### Crystals of space group P31m that contain selenium: shear modulus and lattice parameter a

For this exercise, 13 crystals of space group P31m that contain selenium were calculated with PBEsol in the unnamed plane-wave code, and the table gives their shear modulus and lattice parameter a.

| crystal | shear modulus (GPa) | a (Å) |
|---|---|---|
| Cd6Se5S | 15 | 7.40 |
| Zn6Te3Se2S | 26 | 7.10 |
| Zn6Te3SeS2 | 26 | 7.05 |
| Cd5HgSeS5 | 17 | 7.20 |
| Cd6Te3Se2S | 14 | 7.64 |
| Cd6SeS5 | 17 | 7.19 |
| MgCd5SeS5 | 17 | 7.16 |
| Cd6Te3SeS2 | 14 | 7.58 |
| Mg3Zn2CdSe3S3 | 19 | 7.03 |
| Mg3ZnCd2Se3S3 | 18 | 7.13 |
| Mg3Zn2CdSe6 | 18 | 7.18 |
| ZnCd5SeS5 | 19 | 7.08 |
| Zn5CdTe3Se3 | 23 | 7.25 |

Of the crystals in the table, Cd6Te3Se2S has the largest lattice parameter a, 7.64 Å, and Mg3Zn2CdSe3S3 the smallest, 7.03 Å. On the whole, the lattice parameter a decreases as the shear modulus increases.

Not every pair follows this. Although Zn5CdTe3Se3 has a higher shear modulus than MgCd5SeS5 (23 GPa against 17 GPa), its lattice parameter a is larger (7.25 Å against 7.16 Å). Comparing Zn6Te3Se2S with Mg3Zn2CdSe3S3 gives a further exception. With a shear modulus of 26 GPa, Zn6Te3Se2S lies above Mg3Zn2CdSe3S3 at 19 GPa, so Zn6Te3Se2S has the higher shear modulus. Even so, its lattice parameter a of 7.10 Å is larger than the 7.03 Å found for Mg3Zn2CdSe3S3.